# Films with (10-10) faces with their calculated mean nearest-neighbour distance, surface energy and electron affinity

For each of 6 films with (10-10) faces, the table shows the mean nearest-neighbour distance, surface energy and electron affinity. These figures were computed with r2SCAN, using VASP 6.6.1.

| crystal | crystal structure | film | mean nearest-neighbour distance (Å) | surface energy (J/m²) | electron affinity (eV) |
|---|---|---|---|---|---|
| CdTe(10-10) | wurtzite | 15.8 Å | 2.80 | 0.2 | 3.99 |
| ZnTe(10-10) | P6_3mc | 11.1 Å | 2.58 | 0.4 | 3.61 |
| CdS(10-10) | wurtzite | 14.3 Å | 2.50 | 0.4 | 4.41 |
| ZnSe(10-10) | wurtzite | 7.0 Å | 2.38 | 0.4 | 3.58 |
| ZnS(10-10) | wurtzite | 13.1 Å | 2.29 | 0.5 | 3.42 |
| ZrSiC2(10-10) | P6_3mc | 11.4 Å | 1.93 | 1.2 | 2.85 |

The electron affinity mostly follows the mean nearest-neighbour distance. A larger mean nearest-neighbour distance usually comes with a larger electron affinity. Not every crystal fits. CdTe(10-10) has the larger mean nearest-neighbour distance (2.80 Å, against 2.50 Å for CdS(10-10)) but the smaller electron affinity (3.99 eV, against 4.41 eV).